### Computed densities of states near the Fermi level across crystals that contain titanium

We calculated the densities of states near the Fermi level for 17 crystals that contain titanium using PBE in VASP, and the results are gathered in the table. Be aware that the structures were not relaxed with the same method. The relaxation was done earlier with PBEsol. Unlike the other columns, the mean atomic mass comes from the formula alone and needs no calculation.

| crystal | mean atomic mass (u) | DOS within 0.2 eV of the Fermi level (states/eV per atom) |
|---|---|---|
| Ti2InCu (I4/mmm) | 68.5 | 1.243 |
| Ti2Ga (P6_3/mmc) | 55.2 | 1.191 |
| Ti4NiCu5 (P4/mmm) | 56.8 | 0.900 |
| TiRu2Mo (P4/mmm) | 86.5 | 0.750 |
| Ti3Ga2Cu3B (Amm2) | 53.8 | 0.694 |
| TiCu (P4/nmm) | 55.7 | 0.603 |
| Ti3NbSi3Ge (Pm) | 49.2 | 0.584 |
| TiSe (Pnma) | 63.4 | 0.544 |
| Ti2NbMoN4 (P4/mmm) | 42.6 | 0.539 |
| HfTiGe2 (Pmma) | 92.9 | 0.481 |
| Ti2PtMoSi4 (Pm) | 62.4 | 0.461 |
| TiNbSi4 (Amm2) | 42.2 | 0.416 |
| LiTiO2 (R-3m) | 21.7 | 0.404 |
| TiIrO4 (Cmmm) | 50.7 | 0.376 |
| ZrHfTi2Si4 (Pm) | 59.7 | 0.283 |
| TiPbTeO2 (I4mm) | 82.9 | 0.276 |
| TiTa2Si6 (C222) | 64.3 | 0.236 |

The highest density of states near the Fermi level in the table belongs to Ti2InCu, at 1.243 states/eV per atom. At the other end, TiTa2Si6 has the lowest density of states near the Fermi level, at 0.236 states/eV per atom. Knowing the mean atomic mass of a crystal here tells you little about its density of states near the Fermi level, because the two do not track each other in any clear way.

Averaged over the 4 crystals that contain copper, the density of states near the Fermi level is 0.860 states/eV per atom, compared with 0.503 states/eV per atom for the rest. The mean atomic mass barely separates Ti2Ga from TiCu, 55.2 u against 55.7 u, while the density of states near the Fermi level does: 1.191 states/eV per atom for Ti2Ga and 0.603 states/eV per atom for TiCu.